Here are density of states near the Fermi level, surface energy and work function for 8 films with (110) faces that contain rhodium. None of these are measured. They were calculated with PBEsol in GPAW.

| crystal | crystal structure | film | DOS within 0.2 eV of the Fermi level (states/eV per atom) | surface energy (J/m²) | work function (eV) |
|---|---|---|---|---|---|
| YRh(110) | CsCl type | 19.1 Å | 0.616 | 1.42 | 3.635 |
| Al3Rh(110) | P4/mmm | 4.0 Å | 0.576 | 1.62 | 4.505 |
| MnRh(110) | CsCl type | 8.5 Å | 1.046 | 2.25 | 4.690 |
| Al2CuRh(110) | P4/mmm | 6.3 Å | 0.441 | 1.58 | 4.745 |
| InRh(110) | CsCl type | 13.5 Å | 0.391 | 1.23 | 4.746 |
| Al4CoRh2Ru(110) | P4mm | 4.2 Å | 1.065 | 2.42 | 4.832 |
| Al2NiRh(110) | P4/mmm | 8.3 Å | 0.394 | 1.81 | 4.841 |
| PtRh(110) | P4/mmm | 5.8 Å | 1.819 | 2.45 | 5.455 |

Surface energy and density of states near the Fermi level tend to go together. Where the surface energy is higher, the density of states near the Fermi level is usually higher too. The tendency does not hold for Al2NiRh(110) and YRh(110). The surface energy is 1.81 J/m² for Al2NiRh(110) and 1.42 J/m² for YRh(110). The density of states near the Fermi level is 0.394 states/eV per atom for Al2NiRh(110) and 0.616 states/eV per atom for YRh(110), so lower for Al2NiRh(110). Al4CoRh2Ru(110) and PtRh(110) have nearly the same surface energy: 2.42 J/m² and 2.45 J/m². Their density of states near the Fermi level differs clearly: 1.065 states/eV per atom against 1.819 states/eV per atom.